**Crystals that contain iron: volume per atom, density, maximum zone-centre phonon frequency without LO shift and minimum optical phonon frequency**

For 18 crystals that contain iron, the volume per atom, density, maximum zone-centre phonon frequency without LO shift and minimum optical phonon frequency given here were calculated with MACE-MPA-0, using MACE.

| crystal | volume per atom (Å³) | density (g/cm³) | max. phonon at Γ, no LO shift (cm⁻¹) | min. optical phonon at Γ (cm⁻¹) |
|---|---|---|---|---|
| FeRu7 (Fm-3m) | 13.74 | 11.528 | 135.10 | 72 |
| Fe2Co2Pt (R3m) | 12.73 | 11.076 | 229.31 | 62 |
| FeNi6Pt (P4/mmm) | 11.72 | 10.685 | 249.12 | 115 |
| FeCo2Ni4Pt (P-4m2) | 11.74 | 10.671 | 241.57 | 118 |
| Fe2Ni5Pt (Cmmm) | 11.86 | 10.505 | 256.67 | 118 |
| In2Fe4Co (R-3m) | 14.21 | 8.546 | 227.49 | 96 |
| FeSb (NiAs type) | 17.69 | 8.338 | 203.24 | 103 |
| Mn2Fe3Ni7 (Pmmm) | 11.47 | 8.300 | 272.20 | 106 |
| Fe6Co5Ni (Pmmm) | 11.68 | 8.156 | 265.43 | 124 |
| MnFe3 (P2/m) | 11.36 | 8.132 | 227.01 | 114 |
| Fe7Co (P2/m) | 11.83 | 7.893 | 272.13 | 115 |
| Ti2FeRu (P4/mmm) | 13.84 | 7.580 | 327.53 | 155 |
| FeNi2B3 (C2/m) | 7.92 | 7.187 | 700.30 | 131 |
| La3Al2FeO9 (Cmmm) | 11.47 | 6.471 | 653.81 | 25 |
| La2VFeO6 (P4/mmm) | 12.40 | 6.438 | 590.36 | -97 |
| Ti2MnAl2FeCu2 (P-4m2) | 13.20 | 6.092 | 302.13 | 103 |
| NaNb2FeO6 (P4/mmm) | 12.93 | 4.632 | 666.61 | -169 |
| MgFeSn2H6 (Amm2) | 12.60 | 4.266 | 2698.24 | -420 |

Where the maximum zone-centre phonon frequency without LO shift is higher, the density is mostly lower. Not every pair follows the pattern. For Fe2Ni5Pt and MnFe3, the maximum zone-centre phonon frequencies without LO shift are 256.67 cm⁻¹ and 227.01 cm⁻¹, so Fe2Ni5Pt has the higher maximum zone-centre phonon frequency without LO shift, yet the densities are 10.505 g/cm³ and 8.132 g/cm³, and the density of Fe2Ni5Pt is the higher one. Fe2Co2Pt and MnFe3 have nearly the same maximum zone-centre phonon frequency without LO shift, 229.31 cm⁻¹ and 227.01 cm⁻¹, but clearly different densities, 11.076 g/cm³ and 8.132 g/cm³. Of all entries, FeRu7 has the lowest maximum zone-centre phonon frequency without LO shift at 135.10 cm⁻¹, and MgFeSn2H6 the highest at 2698.24 cm⁻¹.

In the table of phonon frequencies, a negative value stands for an imaginary frequency. It indicates that the structure is not stable in this form.